Table of mean nearest-neighbour distance, linear thermal expansion coefficient at 300 K and transverse speed of sound: crystals of space group R-3m

The table below gives the mean nearest-neighbour distance, linear thermal expansion coefficient at 300 K and transverse speed of sound of 7 crystals of space group R-3m. All values were calculated with PBEsol in Quantum ESPRESSO.

| crystal | mean nearest-neighbour distance (Å) | linear thermal expansion at 300 K (×10⁻⁶/K) | transverse speed of sound (km/s) |
|---|---|---|---|
| CaMgO2 | 2.22 | 12 | 5.0 |
| Ta2VB6 | 1.95 | 6 | 4.7 |
| Ta2NbB6 | 2.00 | 6 | 4.6 |
| Ca2PBr | 2.89 | 20 | 2.8 |
| Sr2NCl | 2.72 | 16 | 2.8 |
| NaTlO2 | 2.34 | 17 | 2.3 |
| KLaTe2 | 3.28 | 18 | 1.8 |

Of the crystals in the table, KLaTe2 has the largest mean nearest-neighbour distance (3.28 Å) and Ta2VB6 the smallest (1.95 Å). There is a tendency for the linear thermal expansion coefficient at 300 K to be larger when the mean nearest-neighbour distance is larger. The tendency does not hold for Sr2NCl and NaTlO2. With 2.72 Å against 2.34 Å, Sr2NCl has the larger mean nearest-neighbour distance, but with 16 ×10⁻⁶/K against 17 ×10⁻⁶/K, its linear thermal expansion coefficient at 300 K is smaller.